The following table collects the calculated lattice parameter a and shear modulus of 10 crystals of space group Pm-3m that contain oxygen. The calculations were carried out in the unnamed plane-wave code at the r2SCAN level.

| crystal | a (Å) | shear modulus (GPa) |
|---|---|---|
| Ca3SnO | 4.817 | 51 |
| WO | 4.116 | 119 |
| TaO | 4.208 | 179 |
| NbO | 4.218 | 159 |
| Sr3SnO | 5.146 | 40 |
| V4N3O | 4.114 | 124 |
| Zn3CdO4 | 4.408 | 66 |
| Ca3TaO4 | 4.648 | 87 |
| Cd4SO3 | 4.918 | 48 |
| VO | 3.892 | 168 |

Of all crystals listed, Sr3SnO has the largest lattice parameter a (5.146 Å) and VO the smallest (3.892 Å). Crystals with a larger lattice parameter a tend to have a lower shear modulus. A counterexample is provided by TaO and V4N3O. The lattice parameter a is 4.208 Å for TaO and 4.114 Å for V4N3O, so that of TaO is larger. The shear modulus is 179 GPa for TaO and 124 GPa for V4N3O, so that of TaO is higher. The lattice parameter a in the series VO 3.892 Å, NbO 4.218 Å, TaO 4.208 Å, whose members differ only by one element descending its group, does not vary monotonically.